# The static permittivities of crystals that contain hafnium

For 9 crystals that contain hafnium, we calculated the static permittivities with r2SCAN, using the unnamed plane-wave code, and gathered the results in the table. Mean atomic masses need no calculations of this kind, since the formula fixes them.

| crystal | structure | mean atomic mass (u) | static relative permittivity |
|---|---|---|---|
| HfSi5N8 | R-3m | 31 | 19.54 |
| HfS2 | P2_1/c | 81 | 19.98 |
| Hf2GeN4 | I-42d | 69 | 27.36 |
| HfZn2SnO6 | R3 | 52 | 16.66 |
| ZrHfO4 | I-4m2 | 56 | 13.88 |
| HfTiO4 | Cm | 48 | 39.12 |
| HfO2 | Pbca | 70 | 18.10 |
| HfSnO4 | Pmma | 60 | 6.35 |
| ZrHfS4 | Pc | 66 | 22.42 |

Of all the crystals here, HfTiO4 has the highest static permittivity (39.12) and HfSnO4 the lowest (6.35). Knowing the static permittivity of a crystal here tells you little about its mean atomic mass.